### Computed electron affinity and minimum direct gap of films with (110) faces that contain germanium

The table below contains 10 films with (110) faces that contain germanium. For each of them it gives the electron affinity and minimum direct gap, which were calculated with PBEsol using GPAW 26.7.0.

| crystal | crystal structure | film | electron affinity (eV) | minimum direct gap (eV) |
|---|---|---|---|---|
| Zn2GeO4(110) | I-42d | 12.6 Å | 5.527 | 2.108 |
| Si3Ge(110) | Pmma | 6.9 Å, H-capped | 3.639 | 1.861 |
| GeSnO4(110) | I4_1md | 9.2 Å | 6.340 | 1.718 |
| SiGe3(110) | C2/m | 7.6 Å, H-capped | 3.250 | 1.714 |
| GeSe2(110) | I-42d | 10.2 Å | 4.694 | 1.404 |
| Ga2GeTe(110) | I-42d | 8.4 Å | 4.063 | 0.917 |
| MgGeAs2(110) | I-42d | 10.6 Å | 4.345 | 0.891 |
| SiGe(110) | zinc blende | 11.7 Å, H-capped | 3.568 | 0.884 |
| MgGeP2(110) | I-42d | 6.1 Å | 4.759 | 0.548 |
| GeSnTe2(110) | P4/mmm | 12.2 Å | 3.853 | 0.481 |

The largest electron affinity in the table belongs to GeSnO4(110), at 6.340 eV. The smallest belongs to SiGe3(110), at 3.250 eV. Comparing the minimum direct gap with the electron affinity across the table, no clear pattern appears. If the table is split into the 3 crystals that contain silicon and the rest, the mean electron affinity is 3.486 eV for the first group and 4.797 eV for the second.